Using r2SCAN as implemented in VASP, we computed the effective electron mass and band gap of 6 crystals of space group Cmmm, and the table shows them side by side. Mean atomic masses are fixed by the formula alone and are not outputs of the calculations. Calculations of this kind do not show whether all of these crystals can be made. Some of them exist only on paper.

<table>
<tr><th>crystal</th><th>electron mass (mₑ)</th><th>band gap (eV)</th><th>mean atomic mass (u)</th></tr>
<tr><td>VGaO4</td><td>0.823</td><td>0.7</td><td>30.78</td></tr>
<tr><td>La2LuAl3O9</td><td>0.526</td><td>3.8</td><td>45.18</td></tr>
<tr><td>MgTa2O6</td><td>0.981</td><td>3.0</td><td>53.58</td></tr>
<tr><td>LuNbO4</td><td>0.889</td><td>2.7</td><td>55.31</td></tr>
<tr><td>Ba3HfTi2O9</td><td>0.723</td><td>2.5</td><td>55.35</td></tr>
<tr><td>LiTa2AgO6</td><td>0.443</td><td>1.9</td><td>57.27</td></tr>
</table>

Knowing the band gap of a crystal here says little about its effective electron mass. No other crystal in the table reaches the band gap of La2LuAl3O9, 3.8 eV, and none falls below that of VGaO4, 0.7 eV.